Calculated density and mean nearest-neighbour distance for crystals of space group P6_3/mcm

Listed here are 7 crystals of space group P6_3/mcm together with their density and mean nearest-neighbour distance. The values were computed with PBEsol in VASP. Mean atomic masses follow from the formulas alone and are not part of the computed results.

| crystal | mean atomic mass (u) | density (g/cm³) | mean nearest-neighbour distance (Å) |
|---|---|---|---|
| Ti5Ge3 | 57.15 | 6.1 | 2.568 |
| Hf5Si3 | 122.09 | 11.3 | 2.694 |
| Zr5As4 | 83.98 | 7.6 | 2.719 |
| Zr5Si3 | 67.55 | 6.0 | 2.729 |
| Zr5Sb4 | 104.80 | 8.1 | 2.885 |
| Zr5Bi4 | 143.56 | 10.3 | 2.966 |
| La5Sb3 | 132.48 | 7.0 | 3.216 |

The data show that a higher mean atomic mass is usually found alongside a higher density. Zr5Sb4 and La5Sb3 do not follow the tendency. The density is 8.1 g/cm³ for Zr5Sb4 and 7.0 g/cm³ for La5Sb3, so higher for Zr5Sb4, while the mean atomic mass of Zr5Sb4 (104.80 u) is lower than that of La5Sb3 (132.48 u). Density is the mean atomic mass divided by the volume per atom. The atoms of La5Sb3 are heavier than those of Zr5Sb4, but each occupies 31.6 Å³, against 21.6 Å³. The larger volume per atom is therefore why La5Sb3 is the less dense crystal.